## Computed transverse speed of sound, density and lattice parameter a across crystals of the NiAs type

Calculated with PET-OMat-S in UPET, the transverse speed of sound, density and lattice parameter a of 9 crystals of the NiAs type are collected in the table below.

| crystal | transverse speed of sound (km/s) | density (g/cm³) | a (Å) |
|---|---|---|---|
| ScS | 3.698 | 3.51 | 3.6284 |
| SiC | 5.920 | 3.92 | 2.8705 |
| InTe | 1.627 | 6.38 | 4.3874 |
| AlRh | 2.945 | 7.58 | 2.8808 |
| NbN | 4.660 | 8.12 | 2.9952 |
| InBi | 0.850 | 8.39 | 4.4167 |
| AuSi | 0.923 | 10.13 | 3.8736 |
| AuSn | 1.323 | 10.98 | 4.4400 |
| IrPb | 1.610 | 15.29 | 4.2017 |

Where the transverse speed of sound is higher, the lattice parameter a is usually smaller. InTe and AuSi run against this tendency: InTe has the higher transverse speed of sound (1.627 km/s against 0.923 km/s), yet its lattice parameter a is larger, 4.3874 Å against 3.8736 Å. The highest transverse speed of sound in the table belongs to SiC, at 5.920 km/s, and the lowest to InBi, at 0.850 km/s.